Each of the 10 films with (010) faces in the table has its mean nearest-neighbour distance and electron affinity from a calculation with PBEsol, run in GPAW 26.7.0.

| crystal | crystal structure | film | mean nearest-neighbour distance (Å) | electron affinity (eV) |
|---|---|---|---|---|
| YTlBr4(010) | Cmmm | 15.7 Å | 2.83 | 3.63 |
| GaAlAs2(010) | Cm | 4.0 Å | 2.41 | 3.79 |
| Al4AsP3(010) | Cm | 3.9 Å | 2.31 | 3.85 |
| Al2O3(010) | Pbcn | 4.8 Å | 1.82 | 3.85 |
| Ge2TeS(010) | Cm | 9.9 Å | 2.51 | 4.17 |
| Ge4TeSeS2(010) | Cm | 5.9 Å | 2.45 | 4.23 |
| TlBiCl4(010) | Cmmm | 5.1 Å | 2.77 | 4.26 |
| Ga4As3P(010) | Cm | 10.1 Å | 2.41 | 4.31 |
| Al4GaAs5(010) | Imm2 | 10.1 Å | 2.45 | 4.53 |
| Ta2O5(010) | Pmmn | 13.0 Å | 1.92 | 4.73 |

In this table, the mean nearest-neighbour distance and the electron affinity show no clear relation. Of all entries, YTlBr4(010) shows the largest mean nearest-neighbour distance and Al2O3(010) the smallest mean nearest-neighbour distance.